Survey of crystals that contain indium: longitudinal speed of sound and density

Calculations with MACE-MPA-0 in MACE 0.3.16 give the longitudinal speed of sound and density of the 14 crystals that contain indium listed below.

| crystal | longitudinal speed of sound (km/s) | density (g/cm³) |
|---|---|---|
| Al2Ga3InN6 (Cm) | 7.399 | 5.3 |
| Ba4NbInO8 (C2/m) | 5.120 | 6.1 |
| GaIn6P7 (R3) | 4.956 | 4.5 |
| La2InBiO6 (P-6m2) | 4.928 | 6.8 |
| ZnIn2SiO6 (P-6m2) | 4.721 | 5.7 |
| InIr3 (Cu3Au type) | 4.568 | 18.2 |
| In2Ni3Sn (P6/mmm) | 4.560 | 8.3 |
| LaIn2BO6 (R32) | 4.492 | 6.0 |
| In4TeSeO4 (C2/m) | 4.137 | 6.2 |
| GaIn2As3 (P3m1) | 3.968 | 5.2 |
| Be4InAu3 (R3) | 3.920 | 11.3 |
| LaIn3 (Cu3Au type) | 3.496 | 7.3 |
| AlInAg2Te4 (P222_1) | 3.162 | 5.4 |
| In2Ag2Te3Se (Fmm2) | 3.040 | 5.6 |

Knowing the longitudinal speed of sound of a crystal here says little about its density. The longitudinal speed of sound hardly separates GaIn2As3 from Be4InAu3 (3.968 km/s against 3.920 km/s). Their densities, 5.2 g/cm³ and 11.3 g/cm³, differ clearly.

Some of the crystals listed exist only on paper. The calculations do not tell which of them can be made.